**Longitudinal speed of sound, bulk modulus and Debye temperature of crystals that contain lead**

This table gives longitudinal speed of sound, bulk modulus and Debye temperature for 16 crystals that contain lead. They were computed in UPET 0.3.1 at the PET-OMAD-S level.

```
crystal      structure  longitudinal speed of sound (km/s)  bulk modulus (GPa)  elastic Debye temperature (K)
HgRhPb4           I422                                 2.6                66.6                         127.83
BaPb2        CdI2 type                                 2.4                29.4                         128.32
GeSnPb2          P-4m2                                 2.8                37.9                         143.42
BaPb3Te4         Pm-3m                                 3.0                40.7                         157.51
CdPb3Te2SeS         P1                                 3.1                47.9                         172.56
GePb4TeSe4         R3m                                 3.1                46.1                         182.01
PdPtPbSb          P3m1                                 3.5               110.0                         189.24
YPd2Pb         Heusler                                 3.6               103.2                         192.51
Pb3SeS2           Cmcm                                 3.2                51.8                         193.54
GePb2Se3         P-3m1                                 3.3                52.0                         203.07
PbS          rock salt                                 3.4                53.2                         203.53
MoPb2           P6_222                                 3.4               101.3                         207.90
SnPbSeS            R3m                                 3.5                52.0                         210.84
GePb6C5           Pmm2                                 3.8                78.8                         257.69
MgPbSeS            R3m                                 4.0                58.7                         260.74
Si5Ge6Pb            C2                                 4.9                68.0                         321.18
```

A higher longitudinal speed of sound is, as a rule, accompanied by a higher bulk modulus. Pb3SeS2 and HgRhPb4 go against this tendency. The longitudinal speed of sound of Pb3SeS2 is higher (3.2 km/s against 2.6 km/s), yet its bulk modulus is lower: 51.8 GPa against 66.6 GPa.

Another case runs against the trend: MgPbSeS has a higher longitudinal speed of sound than MoPb2 (4.0 km/s and 3.4 km/s), but the bulk modulus of MgPbSeS is lower, with 58.7 GPa against 101.3 GPa. PdPtPbSb has the highest bulk modulus, 110.0 GPa, while BaPb2 has the lowest, 29.4 GPa.